Calculated effective electron mass, minimum direct gap and mean nearest-neighbour distance of crystals that contain zinc

VASP calculations with rev-vdW-DF2 gave the effective electron mass, minimum direct gap and mean nearest-neighbour distance of the 12 crystals that contain zinc tabulated below. The formula, not the calculation, gives the mean atomic mass.

| crystal | structure | electron mass (mₑ) | minimum direct gap (eV) | mean atomic mass (u) | mean nearest-neighbour distance (Å) |
|---|---|---|---|---|---|
| ZnSn7Se8 | Cm | 0.8 | 0.4 | 95.5 | 2.7289 |
| ZnGe2SnO4 | Cm | 0.4 | 1.4 | 49.2 | 1.9605 |
| ZnI2 | R-3m | 0.4 | 1.7 | 106.4 | 2.8547 |
| ZnPbSe2 | R3m | 0.2 | 1.0 | 107.6 | 2.5853 |
| Li2MgZnF6 | P4/mmm | 0.6 | 5.6 | 21.8 | 2.1161 |
| ZnSnO2 | Imma | 0.3 | 1.8 | 54.0 | 2.0729 |
| ZnSnO2 | Cm | 0.6 | 2.1 | 54.0 | 1.9952 |
| ZnSn3O4 | P4mm | 0.6 | 1.7 | 60.7 | 2.1570 |
| Zn4SnTeSe4 | R3m | 0.1 | 0.7 | 82.4 | 2.5196 |
| MgZnI4 | P2/m | 0.5 | 2.2 | 99.5 | 2.8805 |
| TiZnCu2S4 | I-42m | 1.1 | 0.8 | 46.1 | 2.3026 |
| Zn2SO4 | P2/c | 0.4 | 3.1 | 32.4 | 1.6653 |

Crystals with a higher mean atomic mass mostly have a larger mean nearest-neighbour distance. ZnGe2SnO4 is an exception: its mean atomic mass is higher than that of Li2MgZnF6 (49.2 u against 21.8 u), yet its mean nearest-neighbour distance is smaller (1.9605 Å against 2.1161 Å). Likewise, the mean atomic mass of ZnSnO2 (Imma) is higher than that of TiZnCu2S4 (54.0 u against 46.1 u), while its mean nearest-neighbour distance is smaller (2.0729 Å against 2.3026 Å). The mean nearest-neighbour distance ranges from 1.6653 Å for Zn2SO4 to 2.8805 Å for MgZnI4.